Cadmium vacancies in crystals that contain cadmium: defect formation energy and density of states near the Fermi level

Listed are 8 cadmium vacancies in crystals that contain cadmium with their defect formation energy and density of states near the Fermi level, as calculated with PBE in Quantum ESPRESSO 7.5.

| crystal | crystal structure | defect | defect formation energy (eV) | DOS within 0.4 eV of the Fermi level (states/eV per atom) |
|---|---|---|---|---|
| BaCd2Sb2 | P-3m1 | Cd vacancy, cell of 29 atoms | 1.65 | 0.28 |
| BaAlCdSi2 | P3m1 | Cd vacancy, cell of 29 atoms | 0.18 | 0.35 |
| Zn5Cd | P-6m2 | Cd vacancy, cell of 23 atoms | -0.23 | 0.29 |
| NaCd3 | Fm-3m | Cd vacancy (next to 8 Cd), cell of 31 atoms | 0.88 | 0.34 |
| CdFeO2 | R-3m | Cd vacancy, cell of 27 atoms | -1.31 | 0.46 |
| Li4In2CdPd | R3m | Cd vacancy, cell of 31 atoms | 0.94 | 0.35 |
| Ti2Cd | I4/mmm | Cd vacancy, cell of 26 atoms | 1.24 | 0.84 |
| Mg5Cd | C2/m | Cd vacancy, cell of 35 atoms | 0.82 | 0.40 |

Among these crystals the density of states near the Fermi level is highest for the Cd vacancy in Ti2Cd (0.84 states/eV per atom) and lowest for the Cd vacancy in BaCd2Sb2 (0.28 states/eV per atom). Across the table, defect formation energy does not follow density of states near the Fermi level in any evident way. The energies refer to neutral defects and to the exchange of atoms with the pure elements.